The following table gives calculated values for 15 crystals that contain cobalt: the maximum atomic spin moment and degree of spin polarisation near the Fermi level, obtained with PBE in GPAW 26.7.0. The mean atomic mass is not a result of the calculations. It follows directly from the chemical formula.

| crystal | structure | mean atomic mass (u) | max. spin moment of an atom (μB) | degree of spin polarisation (%) |
|---|---|---|---|---|
| Mn2CoSnO6 | R3 | 38 | 3.963 | 99.99 |
| CoCu2Au | F-43m | 96 | 1.645 | 81.92 |
| Co4AgRh | P-6 | 74 | 1.828 | 66.50 |
| FeCo | P2_1/m | 57 | 2.627 | 64.53 |
| MnFeCoPt | Amm2 | 91 | 3.440 | 51.75 |
| InCoAu2Bi | P3m1 | 155 | 1.709 | 51.41 |
| Cd2Co6CN | P4/mmm | 60 | 1.141 | 49.45 |
| MnCoB2 | Pmn2_1 | 34 | 1.714 | 46.08 |
| Co3Rh | Cmc2_1 | 70 | 1.847 | 44.29 |
| ZnCo | P6/mmm | 62 | 1.377 | 37.43 |
| Co8RhIr | P3m1 | 77 | 1.836 | 32.34 |
| LaCoSO2 | Pmm2 | 52 | 0.376 | 21.37 |
| Co2Ni2PtSi3 | Pm | 64 | 0.873 | 17.95 |
| AlCoRuGe | P4mm | 65 | 0.474 | 13.04 |
| Co3Ru | Cmc2_1 | 69 | 1.443 | 5.15 |

There is a general trend in the table. When the degree of spin polarisation near the Fermi level is higher, the maximum atomic spin moment is in most cases larger as well. Compare CoCu2Au with Co3Rh: the degree of spin polarisation near the Fermi level is higher for CoCu2Au (81.92 %) than for Co3Rh (44.29 %), while the maximum atomic spin moment of CoCu2Au (1.645 μB) is smaller than that of Co3Rh (1.847 μB). This is an exception to the tendency. The degree of spin polarisation near the Fermi level of MnFeCoPt (51.75 %) is close to that of InCoAu2Bi (51.41 %). Their maximum atomic spin moment, however, differs clearly, at 3.440 μB against 1.709 μB. Among the crystals, 3 contain manganese. Their mean maximum atomic spin moment is 3.039 μB, while the other crystals have a mean of 1.431 μB.